Volume per atom and Debye temperature of crystals of space group Cmm2

The table below lists the volume per atom and Debye temperature of 6 crystals of space group Cmm2, calculated with LDA in VASP 6.6.1.

| crystal | volume per atom (Å³) | elastic Debye temperature (K) |
|---|---|---|
| Sc2ZnSe2S2 | 24.4 | 186.07 |
| ZnIn2Se2S2 | 24.1 | 243.90 |
| TiTaW2 | 15.9 | 297.34 |
| Ga2In2SbP3 | 24.1 | 305.13 |
| ZnAl2Se2S2 | 21.2 | 341.10 |
| AlGa3P2N2 | 14.9 | 521.00 |

Of the crystals in the table, AlGa3P2N2 has the highest Debye temperature, 521.00 K, and Sc2ZnSe2S2 the lowest, 186.07 K. The table suggests that the volume per atom generally runs against the Debye temperature: crystals whose Debye temperature is higher mostly have a volume per atom that is smaller. Ga2In2SbP3 is one case that doesn't fit. Its Debye temperature of 305.13 K is higher than the 297.34 K of TiTaW2. Its volume per atom of 24.1 Å³ is larger than the 15.9 Å³ of TiTaW2. Averaging over the 3 crystals that contain sulfur, we obtain a Debye temperature of 257.02 K, whereas the rest of the table gives 374.49 K.